# Project table of crystals of two elements with mean nearest-neighbour distance and minimum optical phonon frequency

The table below lists the mean nearest-neighbour distance and minimum optical phonon frequency of 12 crystals of two elements, all calculated with SevenNet-0 in SevenNet 0.13.0.

```
crystal             mean nearest-neighbour distance (Å)  min. optical phonon at Γ (cm⁻¹)
WO3 (P6/mmm)                                     1.9329                           −82.97
TaMo7 (P4/mmm)                                   2.7508                           −72.10
Mo6C5 (C2/m)                                     2.0979                           −29.95
CaPb3 (Cu3Au type)                               3.5032                            35.85
ThAu2 (P6/mmm)                                   2.9658                            40.29
SiGe3 (R3m)                                      2.4371                            73.34
Si2Ge (P-3m1)                                    2.3797                            78.71
NbMo2 (Fmmm)                                     2.7082                            80.47
Co2Au (I4/mmm)                                   2.5135                            82.24
NiRu (P4/mmm)                                    2.5996                           125.73
Al2Co5 (R-3m)                                    2.4296                           133.74
AlCu (R-3m)                                      2.5987                           170.14
```

We see no clear connection between the mean nearest-neighbour distance and the minimum optical phonon frequency in these crystals. TaMo7 and NbMo2 have nearly the same mean nearest-neighbour distance, 2.7508 Å and 2.7082 Å, but clearly different values of the minimum optical phonon frequency, −72.10 cm⁻¹ and 80.47 cm⁻¹. The 3 crystals that contain molybdenum have a mean minimum optical phonon frequency of −7.19 cm⁻¹. The others average 73.01 cm⁻¹. The table lists imaginary phonon frequencies as negative values. Where one occurs, the structure cannot be taken as stable in the form given.